### Change in volume per atom and distance to the site's neighbours for a set of point defects in crystals that contain boron

This table gives the change in volume per atom and distance to the site's neighbours of 8 point defects in crystals that contain boron. The figures were calculated, using SevenNet-l3i5 within SevenNet.

\begin{tabular}{lrrrr}
\hline
crystal & crystal structure & defect & change in volume (\%) & mean distance to neighbours (Å) \\
\hline
ScTaB4 & Pmmm & Hf-doped, cell of 24 atoms & -0.01 & 2.49 \\
BP & wurtzite & 2.78\% Sn & 1.89 & 2.43 \\
VInB2O6 & R-3 & Pb-doped, cell of 40 atoms & 5.55 & 2.41 \\
FeNiB2 & Amm2 & Pd-doped, cell of 24 atoms & 3.30 & 2.28 \\
BSbO4 & I4\_1/amd & 12.5\% Mo & 0.24 & 2.10 \\
YNi2B2C & I4/mmm & 10\% Mn & 0.23 & 2.10 \\
Al3B2As3P2 & R3m & Si-doped, cell of 30 atoms & 0.13 & 1.99 \\
Al2GaB3N6 & P3m1 & Ge-doped, cell of 48 atoms & 2.70 & 1.90 \\
\hline
\end{tabular}

For the distance to the site's neighbours, the extremes are Hf-doped ScTaB4 (2.49 Å) and Ge-doped Al2GaB3N6 (1.90 Å), the former being the largest and the latter the smallest. Knowing the distance to the site's neighbours of a crystal here tells us little about its change in volume per atom. Although BP with 2.78% Sn and Pb-doped VInB2O6 are almost matched in distance to the site's neighbours (2.43 Å versus 2.41 Å), they are well apart in change in volume per atom (1.89 % versus 5.55 %).